Listed below are 15 crystals that contain zinc together with their mean nearest-neighbour distance and density, as obtained from calculations with AM05 in VASP. Mean atomic masses are also listed. They follow from the formula of each crystal rather than from the calculations.

| crystal | structure | mean nearest-neighbour distance (Å) | mean atomic mass (u) | density (g/cm³) |
|---|---|---|---|---|
| ZnPt3 | Cu3Au type | 2.73 | 163 | 18.696 |
| ZnPbS2 | R-3m | 2.66 | 84 | 6.835 |
| Y3Zn2Cu | P4/mmm | 3.01 | 77 | 5.984 |
| ZnCdCu4Ge2Se8 | Amm2 | 2.41 | 76 | 5.628 |
| CaZnPI | R3m | 2.69 | 66 | 3.940 |
| CaZn2Ge2 | P4/nmm | 2.63 | 63 | 5.558 |
| ZnNi | P4/mmm | 2.48 | 62 | 8.973 |
| Cu2ZnSnS4 | I-42m | 2.31 | 55 | 4.658 |
| Zn2InCuS4 | I-42m | 2.32 | 55 | 4.507 |
| ZnCdO2 | R3m | 2.04 | 52 | 6.214 |
| Zn2GaCuS4 | I-42m | 2.29 | 49 | 4.312 |
| Zn3CdO4 | P3m1 | 1.99 | 47 | 5.981 |
| Zn2AlCuS4 | I-42m | 2.29 | 44 | 3.862 |
| Zn3GeO4 | P3m1 | 1.99 | 42 | 5.370 |
| MgZnO2 | P3m1 | 1.98 | 30 | 4.239 |

Among the entries, Y3Zn2Cu has the largest mean nearest-neighbour distance, at 3.01 Å, and MgZnO2 has the smallest mean nearest-neighbour distance, at 1.98 Å. Crystals with a larger mean nearest-neighbour distance tend to have a higher mean atomic mass as well, although the relation is not strict. Against this tendency, CaZn2Ge2 has a larger mean nearest-neighbour distance than ZnCdCu4Ge2Se8 (2.63 Å and 2.41 Å) but a lower mean atomic mass (63 u and 76 u). A similar mean nearest-neighbour distance does not imply a similar mean atomic mass. For ZnPt3 and CaZnPI, the mean nearest-neighbour distance is 2.73 Å and 2.69 Å, respectively, while the mean atomic mass is 163 u and 66 u.